In the table that follows, each of 18 point defects in crystals that contain selenium is listed with its density of states near the Fermi level and maximum shift of a host atom, as calculated in the unnamed plane-wave code with r2SCAN+D3(BJ).

```json
[
  {"crystal": "TaNb3Se4S4", "crystal structure": "P3m1", "defect": "S interstitial, cell of 37 atoms", "DOS within 0.4 eV of the Fermi level (states/eV per atom)": 0.57, "max. shift of a host atom (Å)": 0.290},
  {"crystal": "Bi3Se4", "crystal structure": "R-3m", "defect": "N interstitial, cell of 29 atoms", "DOS within 0.4 eV of the Fermi level (states/eV per atom)": 0.26, "max. shift of a host atom (Å)": 0.679},
  {"crystal": "W2Te3Se", "crystal structure": "Pm", "defect": "W vacancy (site 3 of 4), cell of 23 atoms", "DOS within 0.4 eV of the Fermi level (states/eV per atom)": 0.38, "max. shift of a host atom (Å)": 0.629},
  {"crystal": "TiMoTe2Se2", "crystal structure": "P3m1", "defect": "Te vacancy (next to 3 Ti), cell of 23 atoms", "DOS within 0.4 eV of the Fermi level (states/eV per atom)": 0.21, "max. shift of a host atom (Å)": 0.997},
  {"crystal": "HfPtTe2Se2", "crystal structure": "P3m1", "defect": "Te interstitial, cell of 25 atoms", "DOS within 0.4 eV of the Fermi level (states/eV per atom)": 0.31, "max. shift of a host atom (Å)": 0.341},
  {"crystal": "Nb2Sn2SeS7", "crystal structure": "P3m1", "defect": "S vacancy (site 6 of 7), cell of 35 atoms", "DOS within 0.4 eV of the Fermi level (states/eV per atom)": 0.30, "max. shift of a host atom (Å)": 0.412},
  {"crystal": "PdPt5Se12", "crystal structure": "C2/m", "defect": "Pt interstitial, cell of 37 atoms", "DOS within 0.4 eV of the Fermi level (states/eV per atom)": 0.31, "max. shift of a host atom (Å)": 1.403},
  {"crystal": "Cu2TeSe", "crystal structure": "Pmm2", "defect": "Se vacancy, cell of 31 atoms", "DOS within 0.4 eV of the Fermi level (states/eV per atom)": 0.45, "max. shift of a host atom (Å)": 0.683},
  {"crystal": "ZrHfTe2Se2", "crystal structure": "P3m1", "defect": "Zr-on-Hf antisite, cell of 24 atoms", "DOS within 0.4 eV of the Fermi level (states/eV per atom)": 0.14, "max. shift of a host atom (Å)": 0.028},
  {"crystal": "GeSeS", "crystal structure": "P-3m1", "defect": "S-on-Ge antisite (next to 6 Se), cell of 54 atoms", "DOS within 0.4 eV of the Fermi level (states/eV per atom)": 0.14, "max. shift of a host atom (Å)": 0.033},
  {"crystal": "Zr3TiTe7Se", "crystal structure": "P3m1", "defect": "Te vacancy (site 4 of 7), cell of 35 atoms", "DOS within 0.4 eV of the Fermi level (states/eV per atom)": 0.49, "max. shift of a host atom (Å)": 0.317},
  {"crystal": "Ta3NbSeS7", "crystal structure": "P3m1", "defect": "S vacancy (site 6 of 7), cell of 35 atoms", "DOS within 0.4 eV of the Fermi level (states/eV per atom)": 0.55, "max. shift of a host atom (Å)": 0.630},
  {"crystal": "Sb8Se3", "crystal structure": "R-3m", "defect": "Sb vacancy (site 3 of 4), cell of 43 atoms", "DOS within 0.4 eV of the Fermi level (states/eV per atom)": 0.22, "max. shift of a host atom (Å)": 0.282},
  {"crystal": "TaSe2", "crystal structure": "P6_3/mmc", "defect": "O interstitial, cell of 25 atoms", "DOS within 0.4 eV of the Fermi level (states/eV per atom)": 0.41, "max. shift of a host atom (Å)": 0.565},
  {"crystal": "Hf5Te3Se7", "crystal structure": "P3m1", "defect": "Te vacancy (site 3 of 3), cell of 44 atoms", "DOS within 0.4 eV of the Fermi level (states/eV per atom)": 0.29, "max. shift of a host atom (Å)": 0.335},
  {"crystal": "Pt5Te2Se8", "crystal structure": "P3m1", "defect": "Pt-on-Te antisite (site 1 of 2), cell of 45 atoms", "DOS within 0.4 eV of the Fermi level (states/eV per atom)": 0.24, "max. shift of a host atom (Å)": 0.296},
  {"crystal": "Hf2TeSe2S", "crystal structure": "Pm", "defect": "Se vacancy (site 1 of 2), cell of 23 atoms", "DOS within 0.4 eV of the Fermi level (states/eV per atom)": 0.32, "max. shift of a host atom (Å)": 0.373},
  {"crystal": "Hf2TeSeS2", "crystal structure": "P3m1", "defect": "Te interstitial, cell of 25 atoms", "DOS within 0.4 eV of the Fermi level (states/eV per atom)": 0.14, "max. shift of a host atom (Å)": 1.367}
]
```

The maximum shift of a host atom is largest for the Pt interstitial in PdPt5Se12, at 1.403 Å, and smallest for the Zr-on-Hf antisite in ZrHfTe2Se2, at 0.028 Å. No clear connection between the maximum shift of a host atom and the density of states near the Fermi level can be read from these values. Although the maximum shift of a host atom of the N interstitial in Bi3Se4 (0.679 Å) is close to that of the Se vacancy in Cu2TeSe (0.683 Å), the two crystals differ clearly in density of states near the Fermi level, with 0.26 states/eV per atom and 0.45 states/eV per atom.